Crystals of two elements with their calculated Fermi velocities

This table gives calculated Fermi velocities for 14 crystals of two elements. The method is LDA, and the calculations were done in VASP. The structures come from an earlier relaxation with PBEsol. Unlike the other columns, the mean atomic mass needs no calculation. The formula fixes it.

| crystal | mean atomic mass (u) | mean Fermi velocity (×10⁵ m/s) |
|---|---|---|
| AlGa (CsCl type) | 48 | 15.8 |
| CrB (Cmcm) | 31 | 3.3 |
| CoRu (P4/mmm) | 80 | 3.9 |
| Mn3Ga (I4/mmm) | 59 | 2.4 |
| ZrO (rock salt) | 54 | 8.1 |
| MoN (WC type) | 55 | 6.4 |
| FeRh (CsCl type) | 79 | 2.9 |
| Cd3Pd (Cu3Au type) | 111 | 11.7 |
| CoSi2 (fluorite) | 38 | 7.5 |
| AlIr (CsCl type) | 110 | 4.5 |
| GaSb (I-4m2) | 96 | 12.1 |
| NiCu (WC type) | 61 | 3.5 |
| TaMo (Cmmm) | 138 | 7.2 |
| NaPd3 (I4/mmm) | 86 | 2.1 |

Sorted by mean atomic mass, the crystals show no orderly pattern in their Fermi velocities. AlGa has the highest Fermi velocity in the table, 15.8 ×10⁵ m/s. The lowest Fermi velocity belongs to NaPd3, at 2.1 ×10⁵ m/s.